Distance to the site's neighbours and substitution energy across point defects in crystals that contain tungsten

Calculated values of the distance to the site's neighbours and substitution energy are reported here for 18 point defects in crystals that contain tungsten. All calculations used SevenNet-l3i5 as implemented in SevenNet 0.13.0.

| crystal | crystal structure | defect | mean distance to neighbours (Å) | substitution energy (eV) |
|---|---|---|---|---|
| Ta2WMoN4 | P-6m2 | Hf-doped, cell of 32 atoms | 2.24 | -3.14 |
| Cr2WMoN4 | P3m1 | Ti-doped, cell of 32 atoms | 2.21 | -2.82 |
| Al4CuW | Cmme | Ni-doped, cell of 36 atoms | 2.55 | -0.78 |
| WSe2 | – | V-doped, sheet, cell of 36 atoms | 2.50 | -0.70 |
| W3Mo2 | I4/mmm | Ti-doped, cell of 25 atoms | 2.75 | -0.19 |
| W3MoSi8 | Pmmm | Al-doped, cell of 24 atoms | 2.65 | -0.01 |
| WTe2 | – | I-doped, sheet, cell of 36 atoms | 2.82 | 0.05 |
| Ti3WSi8 | Amm2 | Al-doped, cell of 48 atoms | 2.65 | 0.07 |
| W3Mo4 | R3m | Cr-doped, cell of 28 atoms | 2.69 | 0.24 |
| WMo3N4 | P-3m1 | C-doped, cell of 32 atoms | 2.15 | 0.32 |
| Ta15W | Pm-3m | V-doped, cell of 32 atoms | 2.81 | 0.41 |
| WSiC2 | P3m1 | Cr-doped, cell of 32 atoms | 2.04 | 0.42 |
| NbAl6W | Cmmm | Zn-doped, cell of 32 atoms | 2.80 | 0.52 |
| W2MoSi6 | C2/m | Ni-doped, cell of 45 atoms | 2.60 | 0.80 |
| TaW2C | R-3m | In-doped, cell of 28 atoms | 3.01 | 0.99 |
| TaWMoP3 | P3m1 | C-doped, cell of 24 atoms | 2.35 | 2.24 |
| TaWN2 | Pmm2 | Ru-doped, cell of 24 atoms | 2.36 | 3.28 |
| Nb2WCN2 | Amm2 | Bi-doped, cell of 30 atoms | 2.49 | 5.66 |

For these crystals, substitution energy and distance to the site's neighbours vary largely independently of one another. The defects considered are neutral. Their energies are given for exchange of atoms with the pure elements.